Density, elastic constant C33 and elastic constant C13 of 13 crystals of space group I4mm, from PET-OMAD-S calculations in UPET 0.3.1.

| crystal | density (g/cm³) | C33 (GPa) | C13 (GPa) |
|---|---|---|---|
| AlCuRu | 8.31 | 226 | 166.85 |
| Hf2TiNb2N5 | 10.26 | 531 | 119.17 |
| Nb2VCN2 | 7.57 | 581 | 118.47 |
| Zr3Hf3WN7 | 11.42 | 554 | 112.21 |
| Zr3Hf3RuN7 | 10.53 | 521 | 108.69 |
| Zr2Hf2TiN5 | 9.75 | 532 | 100.80 |
| VW3Si7Ge | 9.02 | 471 | 94.77 |
| SrPdGe3 | 6.78 | 101 | 61.09 |
| BaGa3Pt | 8.42 | 114 | 59.34 |
| MgGa3Pt | 8.12 | 201 | 50.01 |
| Zn4PbSe2S3 | 5.99 | 51 | 46.81 |
| La2Sc2SiSn | 5.43 | 123 | 38.90 |
| SrMg2ZnIn | 4.16 | 57 | 30.59 |

On the whole, the higher the elastic constant C33, the higher the density. For Nb2VCN2 the elastic constant C33 is higher than for Zr3Hf3RuN7 (581 GPa, 521 GPa), but the density is lower (7.57 g/cm³, 10.53 g/cm³).

Of all entries, Zr3Hf3WN7 has the highest density and SrMg2ZnIn the lowest density, with 11.42 g/cm³ and 4.16 g/cm³. 4 crystals contain hafnium. Their mean density is 10.49 g/cm³, that of the others 7.09 g/cm³.